This table gives calculated values of the defect formation energy and maximum shift of a host atom for 6 point defects in crystals that contain titanium. The calculations used LDA and were carried out in VASP.

```json
[
  {"crystal": "TiPd2PtSi4", "crystal structure": "Pm", "defect": "Si-on-Pd antisite (11-fold site), cell of 32 atoms", "defect formation energy (eV)": 1.3, "max. shift of a host atom (Å)": 0.21},
  {"crystal": "TiNi5", "crystal structure": "F-43m", "defect": "Ni vacancy (6-fold site), cell of 23 atoms", "defect formation energy (eV)": 1.5, "max. shift of a host atom (Å)": 0.18},
  {"crystal": "ZrTiN", "crystal structure": "Pmn2_1", "defect": "Ti vacancy, cell of 23 atoms", "defect formation energy (eV)": 4.1, "max. shift of a host atom (Å)": 0.15},
  {"crystal": "Ba2ZrTiO6", "crystal structure": "Fm-3m", "defect": "Ti vacancy, cell of 39 atoms", "defect formation energy (eV)": 16.5, "max. shift of a host atom (Å)": 0.11},
  {"crystal": "Ti2CN", "crystal structure": "R-3m", "defect": "Ti vacancy, cell of 27 atoms", "defect formation energy (eV)": 6.4, "max. shift of a host atom (Å)": 0.09},
  {"crystal": "HfTiC2", "crystal structure": "R-3m", "defect": "Hf vacancy, cell of 27 atoms", "defect formation energy (eV)": 9.4, "max. shift of a host atom (Å)": 0.07}
]
```

- Of all the entries, the Si-on-Pd antisite in TiPd2PtSi4 shows the largest maximum shift of a host atom (0.21 Å), while the Hf vacancy in HfTiC2 shows the smallest maximum shift of a host atom (0.07 Å).
- As a rule, though with some deviations, the crystals whose defect formation energy is higher are those whose maximum shift of a host atom is smaller.
- The Ti vacancy in Ba2ZrTiO6 and the Ti vacancy in Ti2CN do not follow the tendency. The defect formation energy is 16.5 eV for the Ti vacancy in Ba2ZrTiO6 and 6.4 eV for the Ti vacancy in Ti2CN, so higher for the Ti vacancy in Ba2ZrTiO6, while the maximum shift of a host atom of the Ti vacancy in Ba2ZrTiO6 (0.11 Å) is larger than that of the Ti vacancy in Ti2CN (0.09 Å).

All defects considered are neutral, with energies given relative to the pure elements as the source and sink of atoms.